**Calculated band gaps of crystals of space group P3m1**

For 10 crystals of space group P3m1, the band gaps were calculated with r2SCAN+D4 using VASP, and the results are collected in the following table. Before these calculations, all structures were relaxed with PBE. Unlike the other columns, the mean atomic mass is not calculated but follows directly from the formula.

```
crystal     mean atomic mass (u)  band gap (eV)
GaInSb2                      107          0.000
Rb5Hg3                       129          0.000
Si3C                          24          0.000
Cs5Ag3                       124          0.000
AlGaPN                        35          0.000
Na2Li2Se3O                    39          0.446
Zn4Hg4SeS7                    85          0.464
Zn2TeS                        73          0.681
Na2Li2Se3S                    41          0.808
MgCd2Te3                     105          1.491
```

Comparing mean atomic mass with band gap across the table reveals no clear pattern. For GaInSb2, the mean atomic mass is 107 u and the band gap is 0.000 eV. For MgCd2Te3, the mean atomic mass is nearly the same at 105 u, while the band gap is clearly different at 1.491 eV.